## Gap between filled and empty levels and maximum atomic spin moment for a set of point defects in crystals that contain oxygen

Given below are gap between filled and empty levels and maximum atomic spin moment of 8 point defects in crystals that contain oxygen, as calculated with PBEsol using CP2K. Structures were relaxed beforehand with PBE, not with the method used here.

```
crystal      crystal structure                                                                            defect  gap between filled and empty levels (eV)  max. spin moment of an atom (μB)
ScBiO3                     R3c                                                        Fe-doped, cell of 30 atoms                                      1.38                             4.128
TaNbAl2N4O2                 P1                                                                           12.5% C                                      0.91                             0.730
ZrTi3O8                   C222                                                         V-doped, cell of 36 atoms                                      0.26                             1.029
HfO2                    P2_1/c                                                        Bi-doped, cell of 24 atoms                                      0.12                             0.278
Al3GaO6                     R3                                                        Hg-doped, cell of 40 atoms                                      0.00                             0.163
WMoO6                     P4mm                                        O vacancy (next to 1 Mo), cell of 31 atoms                                      0.00                             0.000
Ba2ZnHgO4               P4/mmm  O vacancy (6-fold site), +2% biaxial strain in the (001) plane, cell of 31 atoms                                      0.00                             0.000
ZrHfO4                    Pban                                                         Y-doped, cell of 24 atoms                                      0.00                             0.082
```

Where the maximum atomic spin moment is larger, the gap between filled and empty levels is usually larger as well. Compare V-doped ZrTi3O8 (maximum atomic spin moment 1.029 μB, gap between filled and empty levels 0.26 eV) with TaNbAl2N4O2 with 12.5% C (maximum atomic spin moment 0.730 μB, gap between filled and empty levels 0.91 eV). V-doped ZrTi3O8 has the larger maximum atomic spin moment, yet the smaller gap between filled and empty levels.